This report covers 10 crystals of space group I4/mmm that contain fluorine. Their mean nearest-neighbour distance and density were obtained from PBEsol calculations carried out in CP2K and are given in the following table. The mean atomic mass listed in the table is not a result of the calculations but follows directly from the chemical formula.

```
crystal       mean nearest-neighbour distance (Å)  density (g/cm³)  mean atomic mass (u)
Rb2ZnF4                                    2.2699            4.370                  44.6
LuYCl2F4                                   2.2414            3.570                  51.3
Rb2MgF4                                    2.2659            3.879                  38.7
Sr2Ti2As2OF2                               2.3686            4.989                  52.8
Sr2Ti2Sb2OF2                               2.4217            5.363                  63.2
Sr2Ti2P2OF2                                2.3399            4.244                  43.0
Cd2PbF6                                    2.3906            6.912                  60.7
Ba2ScGaO4F2                                2.1795            5.944                  49.1
Sr2Ti2Bi2OF2                               2.4421            6.717                  82.5
SrCa2F6                                    2.3878            3.638                  31.3
```

Among all entries, the density is highest for Cd2PbF6, with 6.912 g/cm³, and lowest for LuYCl2F4, with 3.570 g/cm³. On the whole, mean atomic mass and density move in the same direction across the table, although individual crystals depart from this. LuYCl2F4 and Sr2Ti2P2OF2 form an exception: the higher mean atomic mass belongs to LuYCl2F4 (51.3 u, compared with 43.0 u), whereas its density (3.570 g/cm³) is lower than that of Sr2Ti2P2OF2 (4.244 g/cm³). Since density is the mean atomic mass divided by the volume per atom, the larger volume per atom of LuYCl2F4 (23.9 Å³, against 16.8 Å³ for Sr2Ti2P2OF2) more than offsets its heavier atoms and makes it the less dense crystal.